For 8 crystals of space group Ama2, the band gaps were calculated with HSE06@PBE using GPAW 26.7.0. The results are given below. The crystal structures had been relaxed beforehand with r2SCAN. The column of mean atomic mass follows from composition alone.

| crystal | band gap (eV) | mean atomic mass (u) |
|---|---|---|
| Ag2GePbO4 | 2.7 | 70 |
| BaHgGeSe4 | 2.2 | 104 |
| In2CdTe4 | 1.0 | 122 |
| BaMgTe2O7 | 3.8 | 48 |
| Ag2GePbSe4 | 1.7 | 101 |
| BaMgSe2O7 | 2.2 | 39 |
| Ag2GePbS4 | 2.3 | 78 |
| Ag2GePbTe4 | 1.0 | 126 |

- Down one group of the periodic table, the series Ag2GePbO4 2.7 eV, Ag2GePbS4 2.3 eV, Ag2GePbSe4 1.7 eV, Ag2GePbTe4 1.0 eV shows a band gap that falls step by step.
- As a rule, though with exceptions, the crystals with a higher mean atomic mass have a smaller band gap.
- The tendency does not hold for Ag2GePbO4 and BaMgSe2O7. Although Ag2GePbO4 has the higher mean atomic mass, 70 u compared with 39 u, its band gap of 2.7 eV is larger than the 2.2 eV of BaMgSe2O7.
- The 3 crystals that contain oxygen have a mean band gap of 2.9 eV, the others one of 1.6 eV.